The table lists the density, formation energy, maximum atomic spin moment and volume per atom of 9 crystals that contain copper, calculated with r2SCAN in the unnamed code. Calculations of this kind do not establish whether all of these crystals can be made, and some of them exist only on paper.

<table>
<tr><th>crystal</th><th>structure</th><th>density (g/cm³)</th><th>formation energy (eV/atom)</th><th>max. spin moment of an atom (μB)</th><th>volume per atom (Å³)</th></tr>
<tr><td>Gd3YCu2O8</td><td>Amm2</td><td>7.65</td><td>-2.8966</td><td>6.91</td><td>12.64</td></tr>
<tr><td>CsRbCuBr4</td><td>I-4m2</td><td>3.64</td><td>-1.3531</td><td>0.48</td><td>39.23</td></tr>
<tr><td>Mg2CuHg3O6</td><td>C2/m</td><td>8.43</td><td>-1.2691</td><td>0.69</td><td>13.30</td></tr>
<tr><td>RbNaCuBr4</td><td>I-4m2</td><td>3.20</td><td>-1.2188</td><td>0.49</td><td>36.46</td></tr>
<tr><td>TiFeCu2Se4</td><td>I-42m</td><td>5.17</td><td>-0.5842</td><td>3.29</td><td>21.94</td></tr>
<tr><td>TiCu</td><td>CsCl type</td><td>6.44</td><td>-0.0961</td><td>0.67</td><td>14.37</td></tr>
<tr><td>Zn2Ni5Cu</td><td>I4/mmm</td><td>9.10</td><td>-0.0904</td><td>0.52</td><td>11.12</td></tr>
<tr><td>CoNi3Cu4</td><td>R3m</td><td>9.22</td><td>0.0516</td><td>1.94</td><td>11.01</td></tr>
<tr><td>Fe3Cu3Sb2</td><td>P-4m2</td><td>8.65</td><td>0.2001</td><td>3.00</td><td>14.44</td></tr>
</table>

With 9.22 g/cm³, CoNi3Cu4 shows the highest density of the crystals listed, whereas RbNaCuBr4 shows the lowest density, 3.20 g/cm³. A larger volume per atom generally goes with a lower density in this set. The tendency does not hold for Fe3Cu3Sb2 relative to Gd3YCu2O8: with 14.44 Å³ against 12.64 Å³, Fe3Cu3Sb2 has the larger volume per atom, but its density of 8.65 g/cm³ is higher than that of Gd3YCu2O8, 7.65 g/cm³. The greater density of Fe3Cu3Sb2 relative to Gd3YCu2O8, despite its larger volume per atom, follows entirely from its mean atomic mass, 75.21 u compared with 58.27 u.